The table below gives calculated mean nearest-neighbour distance and density for 13 crystals that contain germanium, obtained with CHGNet 0.3.0+D3(BJ) as implemented in the chgnet package. Mean atomic mass depends only on the formula, so it is listed as given rather than computed.

| crystal | structure | mean atomic mass (u) | mean nearest-neighbour distance (Å) | density (g/cm³) |
|---|---|---|---|---|
| ZnGeN2 | Pna2_1 | 41.5 | 1.9068 | 6.04 |
| SiGe | zinc blende | 50.4 | 2.3981 | 3.94 |
| GeSn2Se6 | C2/m | 87.1 | 2.6541 | 6.10 |
| HfGeO4 | Cmmm | 52.5 | 1.9420 | 7.89 |
| GeO2 | C2/c | 34.9 | 1.7450 | 3.92 |
| Si3GeO8 | Pmmm | 23.7 | 1.7897 | 4.75 |
| SiGeN2O | Cm | 28.9 | 1.7157 | 3.82 |
| Si2GeO6 | C2 | 25.0 | 1.6411 | 3.17 |
| GeO2 | P6_3/mmc | 34.9 | 1.7227 | 2.76 |
| SiGeO4 | Cmmm | 27.5 | 1.8123 | 5.24 |
| BaAlGeH | P3m1 | 59.5 | 2.1218 | 4.75 |
| TiGeO4 | P-42_1m | 30.7 | 1.9120 | 5.08 |
| Si2GeN4 | P2_1/m | 26.4 | 1.7503 | 3.96 |

HfGeO4 has the highest density of all entries, at 7.89 g/cm³. At the other end is GeO2 (P6_3/mmc), with 2.76 g/cm³. In most cases, the entries with a higher density are also those with a larger mean nearest-neighbour distance. SiGeO4 and SiGe go against this tendency. The density of SiGeO4 is higher (5.24 g/cm³ compared with 3.94 g/cm³), but its mean nearest-neighbour distance, at 1.8123 Å, is smaller than the 2.3981 Å of SiGe. Although their density is almost identical, 3.94 g/cm³ for SiGe and 3.92 g/cm³ for GeO2 (C2/c), the two differ markedly in mean nearest-neighbour distance: 2.3981 Å against 1.7450 Å.